Minimum direct gap, mean nearest-neighbour distance and electron affinity of films that contain barium

For 7 films that contain barium, the minimum direct gap, mean nearest-neighbour distance and electron affinity were calculated with r2SCAN+D3(BJ) using the unnamed plane-wave code and are given below.

```
crystal        crystal structure    film  minimum direct gap (eV)  mean nearest-neighbour distance (Å)  electron affinity (eV)
Ba3MoO6(010)                C2/m   6.0 Å                     2.94                               2.1088                    1.41
BaTiS4(001)                 C2/c   5.6 Å                     1.83                               2.3069                    3.54
BaBiClO2(100)               Cmcm   8.7 Å                     2.13                               2.4205                    2.68
BaCdPF(100)               P4/nmm  13.1 Å                     1.47                               2.5933                    2.30
BaSe2(010)                  C2/c   4.8 Å                     1.71                               2.6492                    3.84
Ba2HfSe4(100)             I4/mmm  12.8 Å                     1.25                               2.7711                    3.57
BaAgBi(11-20)           P6_3/mmc   9.8 Å                     0.56                               3.0133                    3.03
```

Crystals with a larger mean nearest-neighbour distance tend to have a smaller minimum direct gap. An exception is formed by BaBiClO2(100) and BaTiS4(001): BaBiClO2(100) has the larger mean nearest-neighbour distance (2.4205 Å against 2.3069 Å), yet its minimum direct gap is larger (2.13 eV against 1.83 eV). Among the crystals listed, BaAgBi(11-20) has the largest mean nearest-neighbour distance, at 3.0133 Å, and Ba3MoO6(010) the smallest, at 2.1088 Å.